Minimum direct gap, ionisation energy and electron affinity across films with (110) faces

Here are 16 films with (110) faces. Their minimum direct gap, ionisation energy and electron affinity were calculated with LAK in VASP. The crystal structures used here were relaxed with r2SCAN first.

\begin{tabular}{lrrrrr}
\hline
crystal & crystal structure & film & minimum direct gap (eV) & ionisation energy (eV) & electron affinity (eV) \\
\hline
TaAlO4(110) & I4\_1md & 9.2 Å & 3.7 & 8.371 & 4.622 \\
HfSnO4(110) & I4\_1md & 7.2 Å & 3.0 & 8.152 & 5.163 \\
Nb2O5(110) & C2/m & 11.0 Å & 2.9 & 6.991 & 4.142 \\
TiO2(110) & I4\_1/amd & 6.7 Å & 2.7 & 6.880 & 4.170 \\
HfSnS4(110) & Imma & 10.3 Å & 1.6 & 6.541 & 4.930 \\
ZnS(110) & zinc blende & 11.6 Å & 3.3 & 6.458 & 3.207 \\
Ga2SeS(110) & Pmn2\_1 & 10.4 Å & 1.9 & 5.869 & 3.963 \\
HgS(110) & zinc blende & 22.9 Å & 0.5 & 5.830 & 5.344 \\
GaP(110) & zinc blende & 5.8 Å & 1.3 & 5.774 & 4.836 \\
BAs(110) & zinc blende & 16.9 Å & 2.0 & 5.353 & 4.605 \\
GaAs(110) & zinc blende & 10.1 Å & 1.6 & 5.235 & 3.952 \\
InAs(110) & zinc blende & 12.9 Å & 1.1 & 5.177 & 4.071 \\
SrCaTe2(110) & P4/mmm & 19.4 Å & 2.3 & 4.792 & 2.512 \\
InSb(110) & zinc blende & 9.2 Å & 1.1 & 4.737 & 3.680 \\
SrSe(110) & rock salt & 8.8 Å & 2.4 & 4.452 & 2.064 \\
NbN(110) & I4\_1md & 6.1 Å & 0.4 & 3.005 & 2.656 \\
\hline
\end{tabular}

Where the electron affinity is larger, the ionisation energy is mostly higher as well. An exception: HgS(110) has a larger electron affinity than Nb2O5(110) (5.344 eV, 4.142 eV), and still its ionisation energy is lower (5.830 eV, 6.991 eV).